## Calculated Fermi velocity, density of states near the Fermi level and mean nearest-neighbour distance for elemental crystals

Table of Fermi velocity, density of states near the Fermi level and mean nearest-neighbour distance, calculated with r2SCAN-L in VASP, covering 12 elemental crystals.

```
crystal        mean Fermi velocity (×10⁵ m/s)  DOS within 0.2 eV of the Fermi level (states/eV per atom)  mean nearest-neighbour distance (Å)
Li (fcc)                                8.054                                                        0.5                               3.0035
Ru (Fmm2)                               5.548                                                        0.8                               2.6047
Rh (bcc)                                3.699                                                        1.8                               2.6617
Ru (fcc)                                6.700                                                        1.1                               2.6940
Ir (hcp)                                5.044                                                        1.3                               2.7370
Mo (hcp)                                5.050                                                        1.3                               2.7540
Ru (bcc)                                3.510                                                        2.1                               2.6435
Ru (hcp)                                6.642                                                        0.8                               2.6611
Li (R-3m)                               7.841                                                        0.5                               2.9950
Ir (P4_2/mnm)                           3.528                                                        1.2                               2.6780
Mo (bcc)                                7.832                                                        0.6                               2.7380
Ag (bcc)                               14.026                                                        0.3                               2.8518
```

The largest mean nearest-neighbour distance in the table is that of Li (fcc) (3.0035 Å), the smallest that of Ru (Fmm2) (2.6047 Å). In crystals whose Fermi velocity is higher, the mean nearest-neighbour distance is mostly larger. Ru (Fmm2) goes against this: its Fermi velocity is higher than that of Ir (P4_2/mnm) (5.548 ×10⁵ m/s against 3.528 ×10⁵ m/s), yet its mean nearest-neighbour distance of 2.6047 Å is smaller than the 2.6780 Å of Ir (P4_2/mnm).